Mean nearest-neighbour distance, minimum optical phonon frequency, maximum zone-centre phonon frequency without LO shift and effective hole mass of crystals that contain iron: calculated values

The mean nearest-neighbour distance, minimum optical phonon frequency, maximum zone-centre phonon frequency without LO shift and effective hole mass of 7 crystals that contain iron have been calculated with r2SCAN, using the unnamed code. The results are collected in the following table.

| crystal | mean nearest-neighbour distance (Å) | min. optical phonon at Γ (cm⁻¹) | max. phonon at Γ, no LO shift (cm⁻¹) | hole mass (mₑ) |
|---|---|---|---|---|
| FeP2 (Pnnm) | 2.24 | 223.4 | 497 | 1.6 |
| VFeBi (half-Heusler) | 2.55 | 193.7 | 252 | 1.1 |
| VFeP (half-Heusler) | 2.30 | 306.3 | 372 | 1.0 |
| FeAsI (Pmn2_1) | 2.44 | 103.5 | 281 | 0.8 |
| FeSbI (Pmn2_1) | 2.55 | 96.8 | 256 | 0.8 |
| FeTeS (Pmn2_1) | 2.37 | 127.1 | 350 | 0.8 |
| FePI (Pmn2_1) | 2.38 | 104.0 | 389 | 0.7 |

A tendency is seen for the effective hole mass to rise with the minimum optical phonon frequency: a higher minimum optical phonon frequency mostly goes with a larger effective hole mass. One exception is given by FePI, whose minimum optical phonon frequency (104.0 cm⁻¹) is higher than that of FeSbI (96.8 cm⁻¹) while its effective hole mass (0.7 mₑ) is smaller than that of FeSbI (0.8 mₑ). The effective hole mass ranges from 0.7 mₑ for FePI to 1.6 mₑ for FeP2. A mean effective hole mass of 0.8 mₑ is found for the 3 crystals that contain iodine, compared with 1.1 mₑ for the rest.